## Table of outward shift of the neighbours and maximum atomic spin moment: point defects in crystals that contain bromine

Calculations with PBE+D3(BJ) in the unnamed code give the outward shift of the neighbours and maximum atomic spin moment of the 9 point defects in crystals that contain bromine collected in the table.

| crystal | crystal structure | defect | mean outward shift of neighbours (Å) | max. spin moment of an atom (μB) |
|---|---|---|---|---|
| TiBr3 | R-3 | Ti-on-Br antisite, cell of 32 atoms | -0.1 | 1.0 |
| VBiP2Br2 | Pm | P vacancy (next to 2 V), cell of 23 atoms | 0.6 | 0.8 |
| Nb2Br5Cl3 | Cm | Nb vacancy, cell of 29 atoms | 0.2 | 0.4 |
| CdBr2 | R-3m | Cd vacancy, cell of 35 atoms | 0.0 | 0.2 |
| HfBrN | Pmmn | Br vacancy, cell of 23 atoms | 0.0 | 0.1 |
| BeBr2 | Ibam | Br vacancy, cell of 29 atoms | 0.0 | 0.1 |
| Ta2Br5Cl3 | Cm | Br vacancy (site 2 of 3), cell of 29 atoms | 0.5 | 0.2 |
| VBrCl | Cm | Cl-on-Br antisite, cell of 36 atoms | 0.0 | 2.3 |
| ZrHfBr8 | P2 | Br vacancy (site 4 of 4), cell of 29 atoms | 0.3 | 0.3 |

The outward shift of the neighbours and the maximum atomic spin moment of these crystals do not appear to be related in any clear way. The outward shift of the neighbours ranges from -0.1 Å for the Ti-on-Br antisite in TiBr3 to 0.6 Å for the P vacancy in VBiP2Br2.